For 20 crystals that contain oxygen, the table gives the formation energy, Young's modulus, maximum zone-centre phonon frequency without LO shift and minimum optical phonon frequency as calculated with SevenNet-0 using SevenNet 0.13.0.

```
crystal,formation energy (eV/atom),Young's modulus (GPa),"max. phonon at Γ, no LO shift (cm⁻¹)",min. optical phonon at Γ (cm⁻¹)
CsLuC2O6 (C2/c),-2.22,36.5,1510,18.42
Ga2SiO5 (Pnma),-2.22,156.2,1087,80.69
Ca2TaAlO6 (Fm-3m),-3.06,244.5,915,-189.71
ScTaO4 (P2_1/c),-3.23,179.9,825,70.14
MgAl4CdO8 (F-43m),-2.72,179.4,816,148.85
LaYAl2O6 (P4/mmm),-3.28,273.2,784,-85.93
MgHfO3 (C2/m),-3.04,95.6,772,55.44
Sr2HfTiO6 (P4/m),-3.29,241.9,765,-249.25
NaLaTi2O6 (P4/mmm),-3.08,215.8,724,-72.88
HfZn2GeO6 (R3),-2.10,214.2,719,86.04
YAlGa2O6 (Cm),-2.52,115.0,713,79.11
BaTaSbO6 (P312),-2.48,91.8,682,84.69
LaTiAl2O6 (P-3m1),-2.93,162.0,678,95.77
ScAl2InO6 (R3),-2.76,222.0,665,160.11
Lu2GaInO6 (P-6m2),-2.71,162.6,660,-40.74
Ti2CdSnO6 (R3),-2.29,68.1,634,82.89
AlAgO2 (R-3m),-1.98,137.8,629,88.69
Al2Cd3O6 (R3m),-1.74,54.5,583,28.87
Zr2NbO6 (Immm),-2.96,214.7,535,63.07
Mg3CdO4 (Cm),-2.23,97.9,524,90.94
```

Al2Cd3O6 has the highest formation energy in the table (-1.74 eV/atom). The lowest belongs to Sr2HfTiO6 (-3.29 eV/atom). The formation energy mostly falls as the Young's modulus rises across the table. HfZn2GeO6 runs against this: its Young's modulus is higher than that of MgHfO3 (214.2 GPa against 95.6 GPa), yet its formation energy is higher (-2.10 eV/atom against -3.04 eV/atom). For HfZn2GeO6 and Zr2NbO6, the Young's modulus is close, at 214.2 GPa and 214.7 GPa. The formation energy, at -2.10 eV/atom and -2.96 eV/atom, is not. Crystals that contain lanthanum, 3 in number, average -3.10 eV/atom in formation energy. The remaining ones average -2.56 eV/atom. Imaginary phonon frequencies are listed here as negative numbers. Where one occurs, the structure is not stable in the form considered.